The minimum direct gaps given here for 11 crystals that contain silver are results of rSCAN calculations run in GPAW. Before these calculations, the structures were relaxed with PBE. Unlike the other columns, the mean atomic mass is not calculated but taken from the formula.

| crystal | structure | minimum direct gap (eV) | mean atomic mass (u) |
|---|---|---|---|
| TaNbAg2O6 | R-3 | 1.91 | 58.6 |
| ScAgF4 | R-3m | 2.96 | 38.1 |
| LiAgF2 | Pmn2_1 | 2.05 | 38.2 |
| AgBS2 | I-42d | 2.56 | 45.7 |
| AgGaS2 | I-42d | 1.35 | 60.4 |
| GaAgAsCl | I2_12_12_1 | 1.02 | 72.0 |
| CuAg2Br2Cl | P3m1 | 0.51 | 79.1 |
| CuAg2TeS3I | Cm | 1.00 | 78.7 |
| AlAgTeSe | Cc | 1.48 | 85.4 |
| AgGaS2 | R3m | 1.20 | 60.4 |
| GaAgO2 | P6_3/mmc | 2.15 | 52.4 |

The minimum direct gap ranges from 0.51 eV for CuAg2Br2Cl to 2.96 eV for ScAgF4. In general, the minimum direct gap is smaller where the mean atomic mass is higher. An exception appears when AlAgTeSe is compared with GaAgAsCl. With a mean atomic mass of 85.4 u against 72.0 u, AlAgTeSe has the higher mean atomic mass, while its minimum direct gap (1.48 eV) is larger than that of GaAgAsCl (1.02 eV).